The table below lists 9 crystals that contain nickel with their density, net spin moment per atom and mean nearest-neighbour distance, all calculated with PBEsol in VASP.

| crystal | structure | density (g/cm³) | net moment per atom (μB) | mean nearest-neighbour distance (Å) |
|---|---|---|---|---|
| FeNiSn2 | P6/mmm | 8.6 | 0.4 | 2.61 |
| CdNi2O4 | I4_1/a | 6.4 | 0.3 | 1.91 |
| NiPd2Pt2 | Cm | 15.7 | 0.4 | 2.68 |
| Fe5Co3NiPt | Amm2 | 10.4 | 1.8 | 2.47 |
| CoNiPd2 | P2/m | 10.8 | 0.8 | 2.59 |
| Fe14CoNi | Cmmm | 8.5 | 2.2 | 2.42 |
| MnFe2NiB4 | Pm | 7.1 | 0.4 | 1.95 |
| Co3Ni2Ru | Pmmm | 10.0 | 0.9 | 2.42 |
| Fe2NiPt | I4/mmm | 12.5 | 1.6 | 2.57 |

Of all entries, NiPd2Pt2 has the highest density (15.7 g/cm³), while the density of CdNi2O4 is lowest (6.4 g/cm³). There is a tendency for the mean nearest-neighbour distance to be larger where the density is higher. Fe5Co3NiPt has a higher density than FeNiSn2 (10.4 g/cm³ vs. 8.6 g/cm³), yet the mean nearest-neighbour distance of Fe5Co3NiPt is smaller: 2.47 Å vs. 2.61 Å. The 3 crystals that contain platinum have a mean density of 12.9 g/cm³, against 8.6 g/cm³ for the rest.